Crystals that contain fluorine: mean nearest-neighbour distance and elastic constant C44

This table contains calculated mean nearest-neighbour distance and elastic constant C44 for 8 crystals that contain fluorine. Method: PBE. Program: Quantum ESPRESSO 7.5.

| crystal | structure | mean nearest-neighbour distance (Å) | C44 (GPa) |
|---|---|---|---|
| CsCdF3 | cubic perovskite | 2.4631 | 20.32 |
| Sr3CdF8 | Pm-3m | 2.4580 | 19.50 |
| ZrNiF6 | Fm-3m | 2.0162 | 17.68 |
| ScAgF4 | R-3m | 2.1739 | 14.46 |
| LiBF4 | P-43m | 1.5150 | 13.19 |
| CsHgF3 | cubic perovskite | 2.5293 | 12.89 |
| Rb2TiF6 | P-3m1 | 2.1497 | 6.11 |
| CsPbIF2 | P4/mmm | 2.8884 | 3.35 |

In this set, the mean nearest-neighbour distance shows no clear dependence on the elastic constant C44. Across the table, the mean nearest-neighbour distance ranges from 1.5150 Å for LiBF4 to 2.8884 Å for CsPbIF2.